For 7 crystals of space group P3m1, this entry gives minimum optical phonon frequency, density of states near the Fermi level, mean nearest-neighbour distance and density as obtained from r2SCAN calculations in the unnamed plane-wave code.

| crystal | min. optical phonon at Γ (cm⁻¹) | DOS within 0.2 eV of the Fermi level (states/eV per atom) | mean nearest-neighbour distance (Å) | density (g/cm³) |
|---|---|---|---|---|
| CdSnTeSe | 45 | 0.041 | 2.788 | 5.3 |
| Nb2WCN2 | 153 | 0.143 | 2.197 | 10.5 |
| Hf2TiC2N | 113 | 0.199 | 2.232 | 10.7 |
| GaCuAg | 67 | 0.293 | 2.613 | 8.9 |
| InAuPd2 | 50 | 0.442 | 2.752 | 12.5 |
| ZrTiVN3 | 159 | 0.493 | 2.133 | 6.4 |
| NiRhRu2 | 116 | 1.121 | 2.561 | 11.7 |

- In this set the mean nearest-neighbour distance is largest for CdSnTeSe (2.788 Å) and smallest for ZrTiVN3 (2.133 Å).
- A higher minimum optical phonon frequency goes, on the whole, with a smaller mean nearest-neighbour distance.
- Against the trend, NiRhRu2 combines a higher minimum optical phonon frequency than Hf2TiC2N (116 cm⁻¹ versus 113 cm⁻¹) with a larger mean nearest-neighbour distance (2.561 Å versus 2.232 Å).